The table below lists the bulk modulus and lattice parameter b of 10 crystals of space group I2_12_12_1, all of which I calculated with PBE in the unnamed code.

| crystal | bulk modulus (GPa) | b (Å) |
|---|---|---|
| GaInAsN | 81.8 | 5.423 |
| Al4AsP3 | 78.6 | 5.562 |
| AlGaAsP | 71.7 | 5.624 |
| GaInAsP | 60.5 | 5.857 |
| In4AsP3 | 56.6 | 6.017 |
| AlGaSbAs | 54.7 | 5.986 |
| GaInSbAs | 46.2 | 6.205 |
| GaAuAsCl | 29.6 | 6.625 |
| LiGaAsCl | 26.4 | 5.992 |
| GaAgAsCl | 23.3 | 6.486 |

The bulk modulus ranges from 23.3 GPa for GaAgAsCl to 81.8 GPa for GaInAsN. The lattice parameter b and the bulk modulus mostly move in opposite directions: when the lattice parameter b is larger, the bulk modulus is usually lower. An example that breaks the pattern is GaInSbAs compared with LiGaAsCl. Its lattice parameter b (6.205 Å) is larger than that of LiGaAsCl (5.992 Å), and still its bulk modulus (46.2 GPa) is higher than the 26.4 GPa of LiGaAsCl. Although the lattice parameter b of AlGaSbAs (5.986 Å) hardly differs from that of LiGaAsCl (5.992 Å), the bulk modulus is 54.7 GPa in one case and 26.4 GPa in the other. If I only take the 3 crystals that contain chlorine, the mean bulk modulus is 26.4 GPa. The other crystals give a mean of 64.3 GPa.